Listed below are 20 crystals of space group P-4m2 with their transverse speed of sound, density and longitudinal speed of sound, calculated in UPET 0.3.1 at the PET-OMAD-S level.

| crystal | transverse speed of sound (km/s) | density (g/cm³) | longitudinal speed of sound (km/s) |
|---|---|---|---|
| MgZnSe2 | 2.124 | 4.2 | 4.304 |
| AlBP2 | 4.802 | 2.6 | 8.537 |
| Si7C | 4.851 | 2.5 | 8.554 |
| In4AsP3 | 2.445 | 5.0 | 4.524 |
| MgHgSe2 | 1.516 | 5.8 | 3.355 |
| GaAl3As4 | 2.990 | 4.1 | 5.307 |
| Al2Ga2SbAs3 | 2.688 | 4.6 | 4.740 |
| Zn2SeS | 2.517 | 4.8 | 4.772 |
| Al2SbAs | 2.854 | 4.0 | 5.022 |
| GeSiC2 | 5.803 | 4.7 | 9.312 |
| Si3Sn | 3.119 | 3.6 | 5.708 |
| SiC3 | 8.526 | 3.4 | 13.328 |
| AlIn3Sb4 | 1.988 | 5.4 | 3.640 |
| Be2TeS | 3.465 | 4.1 | 5.789 |
| Li2Mg2BiAs | 2.519 | 4.3 | 4.157 |
| LuYNi2Sb2 | 2.543 | 8.6 | 4.520 |
| Ga4SbP2N | 2.754 | 5.1 | 5.159 |
| Cd2TeSe | 1.540 | 5.8 | 3.311 |
| NaLi2AgS2 | 2.055 | 3.2 | 4.418 |
| Cd3HgTe4 | 1.404 | 6.3 | 2.992 |

The density is highest for LuYNi2Sb2, at 8.6 g/cm³, and lowest for Si7C, at 2.5 g/cm³. Crystals with a higher density tend to have a lower longitudinal speed of sound.

GeSiC2 and NaLi2AgS2 depart from this tendency. The density of GeSiC2 is higher (4.7 g/cm³ against 3.2 g/cm³), but its longitudinal speed of sound is higher (9.312 km/s against 4.418 km/s). A mean density of 3.5 g/cm³ is found for the 4 crystals that contain silicon, compared with 4.9 g/cm³ for the rest.